The following 9 crystals that contain gallium were calculated with LDA in CP2K. The table gives their minimum direct gaps. The calculations use geometries relaxed earlier with PBEsol. The mean atomic mass is computed from the formula and is not an output of the calculations.

\begin{tabular}{lrr}
\hline
crystal & mean atomic mass (u) & minimum direct gap (eV) \\
\hline
AlGaO3 (Cm) & 28.9 & 3.208 \\
Sc4AlGa3N8 (P3m1) & 33.0 & 2.351 \\
Al2Ga3InN6 (Cm) & 38.5 & 1.792 \\
MgGa4CdO8 (F-43m) & 38.8 & 2.247 \\
GaN (zinc blende) & 41.9 & 1.723 \\
AlGaInN3 (Imm2) & 42.3 & 1.046 \\
AlGaInN3 (P3m1) & 42.3 & 1.998 \\
Ga2CdO4 (spinel) & 45.1 & 1.754 \\
Ga2InN3 (Cmc2\_1) & 49.4 & 1.020 \\
\hline
\end{tabular}

- There is an inverse tendency: where the mean atomic mass is higher, the minimum direct gap is usually smaller.
- Compare AlGaInN3 (P3m1) and GaN: the mean atomic mass is 42.3 u for AlGaInN3 (P3m1) and 41.9 u for GaN, so AlGaInN3 (P3m1) has the higher mean atomic mass. Its minimum direct gap is nevertheless larger, at 1.998 eV against 1.723 eV.
- AlGaO3 shows the largest minimum direct gap in the table (3.208 eV). The smallest minimum direct gap belongs to Ga2InN3 (1.020 eV).
- A mean minimum direct gap of 1.464 eV is found for the 4 crystals that contain indium. The other crystals average 2.257 eV.